The band gap, density and formation energy of crystals of three elements

Using CP2K at the LDA level, we obtain the band gap, density and formation energy for 11 crystals of three elements. The table below summarizes them. The formula of each crystal fixes its mean atomic mass, so this column is not a computed result.

```
crystal	mean atomic mass (u)	band gap (eV)	density (g/cm³)	formation energy (eV/atom)
AlGa5P6 (Pm)	47	1.44	3.9	-0.462
MgGeO3 (P4mm)	29	1.35	4.4	-2.103
Ga3AsP2 (Cm)	58	0.99	4.7	-0.379
CrPO4 (Cmcm)	24	0.61	4.1	-2.360
Cd5Se4S (R3m)	91	0.39	5.6	-0.554
GaInN2 (R3m)	53	0.28	6.7	-0.425
Zn3CdO4 (P-4m2)	47	0.17	6.2	-1.485
Co2BiP (P-6m2)	89	0.00	10.1	-0.085
Ga2Bi2Te3 (R-3m)	134	0.00	8.0	-0.140
Ga4PN3 (P3m1)	44	0.00	5.6	-0.513
V2GeC (P6_3/mmc)	47	0.00	6.9	-0.572
```

For the formation energy, Co2BiP marks the upper end of the table at -0.085 eV/atom, and CrPO4 marks the lower end at -2.360 eV/atom. A higher mean atomic mass tends to go with a higher formation energy in this table. One exception concerns Cd5Se4S and GaInN2: Cd5Se4S has the higher mean atomic mass, 91 u compared with 53 u, but its formation energy, -0.554 eV/atom, is lower than the -0.425 eV/atom of GaInN2. A mean formation energy of -1.983 eV/atom characterizes the 3 crystals that contain oxygen, compared with -0.391 eV/atom for the others.